**Crystals with the half-Heusler structure, calculated mean nearest-neighbour distance and elastic constant C11**

The table lists the mean nearest-neighbour distance and elastic constant C11 of 8 crystals with the half-Heusler structure. All values were calculated with PET-OMat-S in UPET.

```
crystal  mean nearest-neighbour distance (Å)  C11 (GPa)
HfMoSi                                  2.67      125.8
MnCoAs                                  2.39      196.2
CaMgGe                                  2.94       82.7
NiRuSi                                  2.39      194.1
NbGaPt                                  2.63      208.5
GaAgSi                                  2.65       71.2
MgInSb                                  3.07       27.9
TiCoAs                                  2.43      254.8
```

In most cases, where the elastic constant C11 is higher, the mean nearest-neighbour distance is smaller. The trend fails for NbGaPt against NiRuSi. Elastic constant C11: 208.5 GPa and 194.1 GPa. Mean nearest-neighbour distance: 2.63 Å and 2.39 Å. The mean nearest-neighbour distance of NbGaPt is larger despite the higher elastic constant C11.